### Calculated volume per atom and density for crystals that contain sulfur

This page collects calculated volume per atom and density for 8 crystals that contain sulfur. The calculations used LDA in SIESTA. The column for mean atomic mass comes from the formula alone.

```
crystal           mean atomic mass (u)  volume per atom (Å³)  density (g/cm³)
Sn4TeSe2S (Pmm2)                    99                  26.8             6.13
In2AgAuS4 (I-4)                     83                  23.3             5.90
Hf2Se3S (Cm)                       104                  22.7             7.63
MgZnSeS (P3m1)                      50                  22.2             3.75
LiInS2 (P3m1)                       46                  21.8             3.55
ZrHfS4 (P2_1/m)                     66                  18.9             5.84
LiAgS2 (Pnnm)                       45                  17.2             4.33
NbMo3S8 (Imm2)                      53                  17.1             5.15
```

On the whole, the mean atomic mass is higher in crystals whose volume per atom is larger. The tendency does not hold for MgZnSeS compared with ZrHfS4. MgZnSeS has the larger volume per atom, 22.2 Å³ against 18.9 Å³. Its mean atomic mass of 50 u is still lower than the 66 u of ZrHfS4. Calculations like these do not show which crystals can be made. A few of the crystals listed exist only on paper.